**Calculated defect formation energy, maximum shift of a host atom, outward shift of the neighbours and density of states near the Fermi level for a set of point defects in crystals that contain niobium**

I calculated the defect formation energy, maximum shift of a host atom, outward shift of the neighbours and density of states near the Fermi level of 15 point defects in crystals that contain niobium with PBE in the unnamed code. The results are in the table.

```
crystal	crystal structure	defect	defect formation energy (eV)	max. shift of a host atom (Å)	mean outward shift of neighbours (Å)	DOS within 0.4 eV of the Fermi level (states/eV per atom)
TiTa2NbC4	R3m	Nb-on-Ta antisite (site 2 of 2), cell of 32 atoms	0.13	0.01	0.011	0.33
Nb2CrWN2	P4mm	Nb-on-W antisite, cell of 24 atoms	-0.18	0.02	0.025	0.36
Nb2W	P-3m1	W-on-Nb antisite, +1% biaxial strain in the (0001) plane, cell of 27 atoms	-0.11	0.03	-0.021	0.87
Ta3Nb2VN6	P3	Nb vacancy (3-fold site), cell of 35 atoms	4.54	0.04	0.030	0.25
Nb2CrB2	P4/mbm	Nb vacancy, cell of 29 atoms	5.49	0.05	-0.011	0.48
NbVN2	Pmm2	V-on-Nb antisite, cell of 32 atoms	-0.05	0.05	-0.042	0.19
Nb2Se3	P2_1/m	Se vacancy (3-fold site), cell of 29 atoms	2.92	0.08	0.028	0.51
HfNb2VC4	R3m	V vacancy, cell of 31 atoms	5.43	0.08	0.064	0.34
Hf2Nb3WN6	P3m1	Nb vacancy (site 2 of 3), cell of 47 atoms	1.13	0.09	0.064	0.36
ZrHfNbN3	Imm2	Nb vacancy, cell of 29 atoms	0.74	0.14	0.083	0.29
TaNbMoSi6	P2	Si vacancy (next to 1 Mo, 1 Nb, 9 Si and 3 Ta), cell of 35 atoms	2.03	0.16	-0.038	0.35
HfNbCN	R3m	Hf vacancy, cell of 27 atoms	3.82	0.17	0.068	0.27
NbPS	Immm	P vacancy, cell of 29 atoms	1.40	0.27	-0.012	0.50
LiZrNbCu	Pmm2	Nb-on-Li antisite (next to 2 Cu, 2 Li, 6 Nb and 1 Zr), cell of 32 atoms	0.34	0.27	0.043	0.86
NbWSeS3	–	W vacancy, sheet, cell of 35 atoms	5.18	0.43	0.052	0.48
```

Of the crystals in the table, the W-on-Nb antisite in Nb2W has the highest density of states near the Fermi level, 0.87 states/eV per atom, and the V-on-Nb antisite in NbVN2 the lowest density of states near the Fermi level, 0.19 states/eV per atom. I see no clear link between the maximum shift of a host atom and the density of states near the Fermi level here.